## A table of elastic constant C13 and bulk modulus for crystals that contain antimony

The 12 crystals that contain antimony in the following table are characterised by their elastic constant C13 and bulk modulus, each value being the result of a calculation with MACE-MPA-0+D3(BJ) in MACE 0.3.16.

```
crystal,structure,C13 (GPa),bulk modulus (GPa)
K2Hg2SbAs,P-6m2,12.3,27
Bi3SbS6,R-3m,19.5,31
Sb2Te2Se,R3m,28.5,38
GaAlSb2,P3m1,32.6,58
SbAsTeSe2,R3m,33.3,42
GaBSbP,P3m1,34.9,82
Sb2Te2S,R3m,37.2,47
In2SbP,P-4m2,45.8,54
Al5SbAs2P2,R3m,56.5,87
Ga4SbAsP2,P-42m,57.0,74
Ba2InSbO6,P4/mmm,60.9,119
NaSbO3,P4/mbm,72.8,149
```

The elastic constant C13 and the bulk modulus tend to go together: where the elastic constant C13 is higher, the bulk modulus is mostly higher as well. The tendency does not hold everywhere. Compared with GaAlSb2, Sb2Te2S has the higher elastic constant C13 (37.2 GPa against 32.6 GPa) but a bulk modulus that is lower, 47 GPa against 58 GPa. In2SbP and GaBSbP form another such case. The elastic constant C13 of In2SbP (45.8 GPa) is higher than that of GaBSbP (34.9 GPa), and still the bulk modulus of In2SbP is lower, at 54 GPa compared with 82 GPa. A mean bulk modulus of 42 GPa is found for the 3 crystals that contain tellurium, and of 76 GPa for the rest. Among these crystals the bulk modulus is highest for NaSbO3, at 149 GPa, and lowest for K2Hg2SbAs, at 27 GPa.